**Computed ionisation energy, electron affinity and band gap for films with (10-10) faces**

For 11 films with (10-10) faces, the ionisation energy, electron affinity and band gap given below were calculated at the HSE06@PBE level using GPAW. The geometries were not optimised in these runs but taken from relaxations performed with PBE.

| crystal | crystal structure | film | ionisation energy (eV) | electron affinity (eV) | band gap (eV) |
|---|---|---|---|---|---|
| BP(10-10) | wurtzite | 5.5 Å | 5.9 | 4.17 | 1.74 |
| SiGe3(10-10) | P6_3mc | 3.5 Å, H-capped | 5.3 | 2.97 | 2.35 |
| AlInS3(10-10) | R-3 | 7.3 Å | 7.1 | 4.69 | 2.42 |
| AlSb(10-10) | wurtzite | 3.8 Å | 5.6 | 3.11 | 2.47 |
| SiGe(10-10) | R-3m | 4.6 Å, H-capped | 5.5 | 2.74 | 2.78 |
| MgZn3O4(10-10) | – | 11 Å, Mg at the surface | 6.6 | 3.82 | 2.82 |
| ZnSe(10-10) | wurtzite | 3.5 Å | 6.5 | 3.28 | 3.19 |
| MgTe(10-10) | wurtzite | 4.0 Å | 6.3 | 2.72 | 3.60 |
| AlN(10-10) | wurtzite | 5.4 Å | 6.6 | 2.82 | 3.74 |
| SiC(10-10) | wurtzite | 5.4 Å, H-capped | 5.7 | 1.20 | 4.47 |
| K2PtF6(10-10) | P-3m1 | 10.2 Å | 7.4 | 2.75 | 4.67 |

In general, the band gap is smaller where the electron affinity is larger, although the trend is not strict. The tendency does not hold for MgZn3O4(10-10) compared with SiGe3(10-10). Although the electron affinity of MgZn3O4(10-10) is larger, 3.82 eV as opposed to 2.97 eV, its band gap of 2.82 eV is larger than the 2.35 eV of SiGe3(10-10). A further exception concerns ZnSe(10-10) and SiGe(10-10). ZnSe(10-10) has the larger electron affinity (3.28 eV against 2.74 eV), yet its band gap (3.19 eV) is larger than that of SiGe(10-10) (2.78 eV). In terms of band gap, K2PtF6(10-10) (4.67 eV) and BP(10-10) (1.74 eV) mark the two ends of the range. SiGe(10-10) (electron affinity 2.74 eV, band gap 2.78 eV) and K2PtF6(10-10) (electron affinity 2.75 eV, band gap 4.67 eV) are nearly matched in the first property and distinct in the second.